**Crystals that contain aluminium: estimated Vickers hardness and elastic constant C44**

The following values of estimated Vickers hardness and elastic constant C44 were obtained by calculation for 12 crystals that contain aluminium. All calculations used PBEsol as implemented in VASP 6.6.1.

```json
[
  {"crystal": "AlIn4Sb5", "structure": "R3m", "estimated Vickers hardness (GPa)": 3.27, "C44 (GPa)": 19.3},
  {"crystal": "Al4GaSb5", "structure": "R3m", "estimated Vickers hardness (GPa)": 4.42, "C44 (GPa)": 25.9},
  {"crystal": "AlIn2AsN2", "structure": "I-4m2", "estimated Vickers hardness (GPa)": 4.38, "C44 (GPa)": 26.7},
  {"crystal": "Al7Sb2As4P", "structure": "R3m", "estimated Vickers hardness (GPa)": 5.44, "C44 (GPa)": 31.3},
  {"crystal": "Al3GaSb4", "structure": "P-4m2", "estimated Vickers hardness (GPa)": 4.44, "C44 (GPa)": 37.2},
  {"crystal": "Al3GaSb4", "structure": "I-42m", "estimated Vickers hardness (GPa)": 4.42, "C44 (GPa)": 37.3},
  {"crystal": "Al2InAs2N", "structure": "I-4m2", "estimated Vickers hardness (GPa)": 5.33, "C44 (GPa)": 38.7},
  {"crystal": "Al4Sb3P", "structure": "P-43m", "estimated Vickers hardness (GPa)": 4.80, "C44 (GPa)": 40.5},
  {"crystal": "AlIn3P4", "structure": "I-42m", "estimated Vickers hardness (GPa)": 5.33, "C44 (GPa)": 46.8},
  {"crystal": "Al3InP4", "structure": "P-4m2", "estimated Vickers hardness (GPa)": 6.29, "C44 (GPa)": 54.2},
  {"crystal": "Al2GaN3", "structure": "P3m1", "estimated Vickers hardness (GPa)": 17.27, "C44 (GPa)": 98.0},
  {"crystal": "Ga3AlN4", "structure": "P-43m", "estimated Vickers hardness (GPa)": 16.44, "C44 (GPa)": 158.2}
]
```

As a tendency, the crystals whose estimated Vickers hardness is higher also show a higher elastic constant C44. An exception is found in Al7Sb2As4P and Al4Sb3P: the estimated Vickers hardness of Al7Sb2As4P is higher (5.44 GPa against 4.80 GPa), but its elastic constant C44 of 31.3 GPa is lower than the 40.5 GPa of Al4Sb3P.

Of the crystals listed, 4 contain nitrogen. Their mean elastic constant C44 is 80.4 GPa, while that of the others is 36.6 GPa. Of all entries, Ga3AlN4 has the highest elastic constant C44 (158.2 GPa) and AlIn4Sb5 the lowest (19.3 GPa).